We compute the electron affinity, ionisation energy and band gap of 10 films that contain oxygen with r2SCAN, using VASP, and collect the results in the table. The structures come from a prior relaxation with PBE.

```json
[
  {"crystal": "CaO(110)", "crystal structure": "rock salt", "film": "10.2 Å", "electron affinity (eV)": 1.091, "ionisation energy (eV)": 3.8, "band gap (eV)": 2.703},
  {"crystal": "Cs2O(11-20)", "crystal structure": "R-3m", "film": "10.7 Å", "electron affinity (eV)": 1.213, "ionisation energy (eV)": 2.0, "band gap (eV)": 0.807},
  {"crystal": "AlGaO3(100)", "crystal structure": "–", "film": "12 Å, Al at the surface", "electron affinity (eV)": 3.542, "ionisation energy (eV)": 7.2, "band gap (eV)": 3.626},
  {"crystal": "Ta2O5(010)", "crystal structure": "Cmmm", "film": "6.6 Å", "electron affinity (eV)": 3.587, "ionisation energy (eV)": 5.9, "band gap (eV)": 2.318},
  {"crystal": "CuBiSeO(100)", "crystal structure": "P4/nmm", "film": "7.9 Å", "electron affinity (eV)": 3.709, "ionisation energy (eV)": 4.4, "band gap (eV)": 0.691},
  {"crystal": "ZrO2(100)", "crystal structure": "P4_2/mnm", "film": "12.3 Å", "electron affinity (eV)": 3.732, "ionisation energy (eV)": 7.9, "band gap (eV)": 4.168},
  {"crystal": "Al2O3(010)", "crystal structure": "Pnnm", "film": "19.4 Å", "electron affinity (eV)": 4.052, "ionisation energy (eV)": 7.8, "band gap (eV)": 3.781},
  {"crystal": "Pb2O3(010)", "crystal structure": "P2_1/c", "film": "11.5 Å", "electron affinity (eV)": 4.164, "ionisation energy (eV)": 5.3, "band gap (eV)": 1.095},
  {"crystal": "SiO2(001)", "crystal structure": "P4_12_12", "film": "7.1 Å", "electron affinity (eV)": 4.348, "ionisation energy (eV)": 8.4, "band gap (eV)": 4.093},
  {"crystal": "SnO2(110)", "crystal structure": "I-42d", "film": "10.3 Å", "electron affinity (eV)": 6.051, "ionisation energy (eV)": 8.2, "band gap (eV)": 2.127}
]
```

- Where the ionisation energy is higher, the band gap is usually larger too.
- An exception is SnO2(110), whose ionisation energy of 8.2 eV is higher than that of AlGaO3(100) (7.2 eV), while its band gap, 2.127 eV, is smaller than that of AlGaO3(100), 3.626 eV.
- The table places ZrO2(100) at the top in band gap, with 4.168 eV, and CuBiSeO(100) at the bottom, with 0.691 eV.